## Results for crystals of the CsCl type that contain rhodium: elastic constant C44, Poisson's ratio and shear modulus

For 8 crystals of the CsCl type that contain rhodium, the elastic constant C44, Poisson's ratio and shear modulus were calculated with PET-OMat-S in UPET. The results are given in the following table.

| crystal | C44 (GPa) | Poisson's ratio | shear modulus (GPa) |
|---|---|---|---|
| AlRh | 107.26 | 0.290 | 92 |
| MnRh | 91.26 | 0.254 | 85 |
| ZnRh | 95.76 | 0.318 | 69 |
| ScRh | 53.58 | 0.289 | 66 |
| FeRh | 108.16 | 0.379 | 50 |
| YRh | 34.22 | 0.320 | 44 |
| CuRh | 117.00 | 0.403 | 36 |
| InRh | 71.25 | 0.390 | 34 |

The data indicate that Poisson's ratio and shear modulus tend to move in opposite directions. A higher Poisson's ratio is mostly accompanied by a lower shear modulus. The tendency is not followed by AlRh and MnRh. Here AlRh has the higher Poisson's ratio, 0.290 compared with 0.254, while its shear modulus of 92 GPa is higher than the value of 85 GPa for MnRh.